# Table of density of states near the Fermi level and defect formation energy for point defects in crystals that contain tungsten

Listed below are the density of states near the Fermi level and defect formation energy of 12 point defects in crystals that contain tungsten. All values were calculated with PBE in GPAW 26.7.0.

| crystal | crystal structure | defect | DOS within 0.4 eV of the Fermi level (states/eV per atom) | defect formation energy (eV) |
|---|---|---|---|---|
| W3Si4Ge2 | I4/mmm | Si vacancy (next to 4 Ge, 1 Si and 5 W), cell of 35 atoms | 0.293 | 1.5 |
| WMo3C4 | Pmm2 | Mo vacancy (site 2 of 2), cell of 31 atoms | 0.326 | 6.0 |
| Ta7W | Im-3m | Ta-on-W antisite, cell of 32 atoms | 1.214 | 0.0 |
| TiWC2 | R-3m | W vacancy, cell of 27 atoms | 0.308 | 3.2 |
| W3MoSi7Ge | I4mm | Ge-on-W antisite (next to 2 Ge and 8 Si), cell of 24 atoms | 0.299 | 4.9 |
| TaW2N3 | P-6m2 | W vacancy, cell of 23 atoms | 0.246 | −2.0 |
| WSiGe | I4mm | Ge vacancy, −1% biaxial strain in the (001) plane, cell of 26 atoms | 0.339 | 1.6 |
| W3Si5Ge | Cm | Si vacancy (site 1 of 5), cell of 26 atoms | 0.334 | 2.5 |
| HfWO5 | Pm | O vacancy (site 3 of 5), cell of 27 atoms | 0.175 | 4.3 |
| Hf2TiWSi8 | C222 | Si vacancy (next to 3 Hf, 9 Si, 1 Ti and 1 W), cell of 23 atoms | 0.368 | 1.9 |
| ZrW2 | I4_1/amd | Zr vacancy, −2.4% biaxial strain in the (001) plane, cell of 23 atoms | 0.749 | 5.7 |
| WMoSi2 | P-6m2 | Mo-on-W antisite, cell of 36 atoms | 0.394 | −0.4 |

The Ta-on-W antisite in Ta7W has the highest density of states near the Fermi level in the table (1.214 states/eV per atom), and the O vacancy in HfWO5 has the lowest density of states near the Fermi level (0.175 states/eV per atom). The data show no clear connection between the density of states near the Fermi level and the defect formation energy.

The defects are neutral, and their energies refer to atoms exchanged with the pure elements.